Crystals of space group P4/mmm: minimum direct gap, effective electron mass and volume per atom

This table holds calculated values for 6 crystals of space group P4/mmm. It gives their minimum direct gap, effective electron mass and volume per atom. vdW-DF-C09 in SIESTA 5.4.2 was used.

```
crystal,minimum direct gap (eV),electron mass (mₑ),volume per atom (Å³)
ScAlN2,0.64,0.22,10.02
NaTi2BiO6,2.33,0.66,11.64
Sr2TiSnO6,2.36,0.64,12.79
SrTiSnPbO6,2.38,0.45,12.92
Ba2ZrSnO6,2.17,0.29,14.57
YH2F,2.47,0.76,19.32
```

The minimum direct gap and the volume per atom tend to rise together. A larger minimum direct gap mostly goes with a larger volume per atom. One exception is Sr2TiSnO6. It has a larger minimum direct gap than Ba2ZrSnO6 (2.36 eV against 2.17 eV), but a smaller volume per atom (12.79 Å³ against 14.57 Å³).